## Calculated formation energy and longitudinal speed of sound of crystals that contain germanium

For 11 crystals that contain germanium, the table gives formation energy and longitudinal speed of sound as calculated with PET-MAD-S 1.6 in UPET 0.3.1.

```
crystal,formation energy (eV/atom),longitudinal speed of sound (km/s)
ReGe2 (I4/mmm),0.2865,4.1
Si6GeSn3C2 (P3),0.2276,6.2
SiGe2Sn3 (Cm),0.0865,4.1
Si6Ge7Sn (R3m),0.0407,5.6
Ge3SnS4 (C2/m),-0.2339,4.4
GeSnS2 (R-3m),-0.2853,4.6
MgCu2GeTe4 (I-4),-0.3429,3.7
SiGeSnN4 (P2_1/m),-0.3691,7.3
Hf2Ge3SnN8 (Pm),-0.5253,4.9
K4GeCS6 (P-62m),-0.8822,3.9
ThGeSe (I4/mmm),-1.5025,4.3
```

Here, knowing the longitudinal speed of sound of a crystal says little about its formation energy. For the 4 crystals that contain silicon, the mean formation energy comes to -0.0036 eV/atom. The other crystals give a mean of -0.4979 eV/atom. Of the crystals in the table, ReGe2 has the highest formation energy, 0.2865 eV/atom, and ThGeSe the lowest formation energy, -1.5025 eV/atom.